Computed refractive index at 193 nm and refractive index at 589 nm for crystals of four elements

Listed below are 9 crystals of four elements together with their refractive index at 193 nm and refractive index at 589 nm, as calculated with r2SCAN (shifted to the PBE0 gap) using VASP 6.6.1. The column with the mean atomic mass is derived from the formula and not from any calculation.

```
crystal             refractive index at 193 nm  refractive index at 589 nm  mean atomic mass (u)
MgSn2SeS2 (I4/mmm)                         1.5                        4.14                    67
MgPb2SeS2 (I4/mmm)                         1.6                        3.25                    97
CdCu2SiSe4 (I-42m)                         2.5                        2.88                    73
ScInAg2S4 (P2/m)                           2.5                        2.49                    63
YScC3N6 (Cm)                               2.5                        2.13                    23
CdCu2GeSe4 (I-42m)                         2.6                        3.26                    79
LuScC3N6 (Cm)                              2.7                        2.15                    31
GaInAg2S4 (I-42m)                          2.8                        2.55                    66
GaInCu2S4 (I-42m)                          3.0                        2.77                    55
```

The table shows a tendency for the mean atomic mass to be higher in crystals whose refractive index at 589 nm is higher. The comparison of MgSn2SeS2 with MgPb2SeS2 departs from the trend: the refractive index at 589 nm is 4.14 for MgSn2SeS2 and 3.25 for MgPb2SeS2, but the mean atomic mass is 67 u and 97 u, so MgSn2SeS2 has the lower value.